Listed below are 14 crystals that contain magnesium together with their band gaps, as calculated in VASP 6.6.1 at the r2SCAN+rVV10 level. The geometries used here come from an earlier relaxation with PBEsol. The column of mean atomic masses needs no calculation, since it comes straight from the formula.

```
crystal      structure  mean atomic mass (u)  band gap (eV)
Mg2CdCu3Sb4      P-42m                  83.9           0.00
MgNb2         P6_3/mmc                  70.0           0.00
Mg2Pb3As3         P4mm                 111.9           0.00
MgTi           WC type                  36.1           0.00
MgSc2AlAg4      P4/mmm                  71.6           0.00
Mg2SbBr          P-6m2                  62.6           0.61
Mg2ZnCdO4         P4mm                  36.3           1.19
CaMg2As2         P-3m1                  47.7           1.59
Mg4HgS5            R3m                  45.8           1.72
MgAlGa3CdO8        R3m                  35.8           3.14
MgCdGe2O6           R3                  37.8           3.16
Mg5Se2S3           R3m                  37.6           3.27
Mg2TiGeO6           R3                  26.5           3.73
MgAl4CdO8        F-43m                  26.6           4.23
```

There is a tendency, rather than a strict rule, for a larger band gap to accompany a lower mean atomic mass. Compare CaMg2As2 with MgTi. The band gap is 1.59 eV for CaMg2As2 and 0.00 eV for MgTi, so CaMg2As2 has the larger band gap, but its mean atomic mass is higher: 47.7 u against 36.1 u. If we separate out the 5 crystals that contain oxygen, their mean band gap comes to 3.09 eV, compared with 0.80 eV for the rest.